# Results for films that contain palladium: density of states near the Fermi level, work function and maximum atomic spin moment

The table below lists density of states near the Fermi level, work function and maximum atomic spin moment for 13 films that contain palladium. All values were calculated at the r2SCAN level with the unnamed code. The crystal structures had been relaxed with PBE before these calculations.

```
crystal,crystal structure,film,DOS within 0.2 eV of the Fermi level (states/eV per atom),work function (eV),max. spin moment of an atom (μB)
Ni2Pd(11-20),P-3m1,6.6 Å,1.0,4.529,0.985
Ni4Pd(10-11),R-3m,4.5 Å,0.9,4.811,1.051
Ni2PdPt(100),–,"9 Å, Pd at the surface",0.9,4.890,1.066
NiPd(10-11),R-3m,4.6 Å,1.0,4.863,1.068
NiPd5(10-10),P-3m1,9.6 Å,1.0,4.837,1.235
CoPd(100),C2/m,17.4 Å,0.9,4.808,2.220
VNi2Pd2Si2Ge(010),–,"12 Å, V at the surface",0.5,3.866,2.339
Fe6CoPd(010),–,"8 Å, Pd at the surface",0.7,4.865,3.065
Fe3CoPd(0001),–,"8 Å, Pd at the surface",0.7,4.399,3.141
Fe2CoPd(110),P4/mmm,7.8 Å,0.6,4.616,3.192
FeCoPd2(110),Pmmm,8.8 Å,0.7,4.708,3.334
MnCo2Pd(110),P4mm,7.8 Å,0.6,4.467,4.162
MnZnPd4(010),P2_1/m,8.3 Å,0.3,4.524,4.282
```

The largest maximum atomic spin moment in the table belongs to MnZnPd4(010) (4.282 μB), the smallest to Ni2Pd(11-20) (0.985 μB). A higher density of states near the Fermi level mostly goes with a smaller maximum atomic spin moment in this set. FeCoPd2(110) and VNi2Pd2Si2Ge(010) do not follow this tendency. FeCoPd2(110) has the higher density of states near the Fermi level (0.7 states/eV per atom against 0.5 states/eV per atom), but its maximum atomic spin moment (3.334 μB) is larger than that of VNi2Pd2Si2Ge(010) (2.339 μB). A mean maximum atomic spin moment of 1.291 μB is found for the 6 crystals that contain nickel, and one of 3.342 μB for the rest.